# Films with (001) faces that contain oxygen: electron affinity, ionisation energy and band gap

For 16 films with (001) faces that contain oxygen, the electron affinity, ionisation energy and band gap were calculated with LDA in Quantum ESPRESSO and collected in the table below. Before these calculations, all structures were relaxed with PBEsol.

| crystal | crystal structure | film | electron affinity (eV) | ionisation energy (eV) | band gap (eV) |
|---|---|---|---|---|---|
| ScAlSi2O7(001) | – | 9 Å, Sc at the surface | 1.215 | 3.67 | 2.452 |
| CsSbO2(001) | C2/c | 7.1 Å | 2.214 | 4.64 | 2.429 |
| Al2Si2O7(001) | – | 9 Å, Al at the surface | 2.530 | 7.26 | 4.730 |
| MgSiO3(001) | C2/c | 4.9 Å | 2.747 | 6.09 | 3.348 |
| AlGaSi2O7(001) | – | 9 Å, Ga at the surface | 3.104 | 7.09 | 3.989 |
| AlInSi2O7(001) | – | 9 Å, In at the surface | 3.296 | 5.36 | 2.067 |
| ZrHfO4(001) | – | 8 Å, O at the surface | 3.367 | 6.67 | 3.302 |
| ZrGeO4(001) | I4_1/a | 10.5 Å | 4.093 | 7.86 | 3.764 |
| RbTcO4(001) | I4_1/a | 9.8 Å | 4.234 | 7.82 | 3.583 |
| MgGeO3(001) | C2/c | 10.2 Å | 4.244 | 6.65 | 2.402 |
| Zr3Hf3S4O8(001) | – | 8 Å, S at the surface | 5.125 | 7.08 | 1.956 |
| TiO2(001) | I4_1/amd | 12.0 Å | 5.164 | 6.52 | 1.357 |
| Zr3Hf3Se4O8(001) | – | 8 Å, Se at the surface | 5.197 | 6.65 | 1.448 |
| NbNO(001) | P2_1/c | 5.1 Å | 5.509 | 7.14 | 1.629 |
| SnO2(001) | – | 8 Å, Sn at the surface | 6.279 | 6.79 | 0.506 |
| GaInO3(001) | C2/m | 11.8 Å | 6.322 | 6.88 | 0.561 |

Of all entries, Al2Si2O7(001) had the largest band gap, at 4.730 eV, and SnO2(001) the smallest, at 0.506 eV. A larger band gap tended to go with a smaller electron affinity in this table. Not every pair followed it. ZrGeO4(001) had a larger band gap than CsSbO2(001) (3.764 eV against 2.429 eV), but an electron affinity of 4.093 eV, which was larger than the 2.214 eV of CsSbO2(001). Another exception was found for AlGaSi2O7(001), which had a larger band gap than ScAlSi2O7(001) (3.989 eV and 2.452 eV) but an electron affinity that was larger (3.104 eV and 1.215 eV). Of the crystals in the table, 5 contain silicon. Their mean band gap was 3.317 eV, against 2.085 eV for the others.